The following table holds 12 crystals that contain tin. For each of them the band gap and mean nearest-neighbour distance were calculated with MS1, and the program used was VASP.

| crystal | structure | band gap (eV) | mean nearest-neighbour distance (Å) |
|---|---|---|---|
| CoSn | P6/mmm | 0.00 | 2.5774 |
| Sn3PbTe4 | Pm-3m | 0.00 | 3.1795 |
| GeSn | P-6m2 | 0.00 | 2.6333 |
| SiSnP2 | I-42d | 0.00 | 2.4003 |
| Ca3SnO | Pm-3m | 0.18 | 2.6320 |
| Cd2SnPbP4 | I-4 | 0.19 | 2.5592 |
| Ca6SiSnO2 | Fm-3m | 0.30 | 2.6002 |
| Cu2ZnSnS4 | I-4 | 0.35 | 2.3304 |
| ZnCuAgSnS4 | I-4 | 0.41 | 2.3679 |
| SiSn | P6_3mc | 0.77 | 2.6071 |
| GeSn3O8 | Pmmm | 1.23 | 2.0021 |
| SnO2 | Pa-3 | 1.27 | 2.0922 |

If we take the 4 crystals that contain oxygen, their band gap averages 0.74 eV. For the rest of the table the average is 0.21 eV. The band gap and the mean nearest-neighbour distance tend to move in opposite directions: crystals with a larger band gap usually have a smaller mean nearest-neighbour distance.

SiSn and SiSnP2 go against the tendency. Although the band gap of SiSn is larger (0.77 eV versus 0.00 eV), its mean nearest-neighbour distance is larger than that of SiSnP2 (2.6071 Å versus 2.4003 Å). The same kind of exception appears with Ca3SnO and CoSn. Here Ca3SnO is the one with the larger band gap, 0.18 eV as opposed to 0.00 eV, yet the mean nearest-neighbour distance of Ca3SnO, 2.6320 Å, is larger than the 2.5774 Å found for CoSn.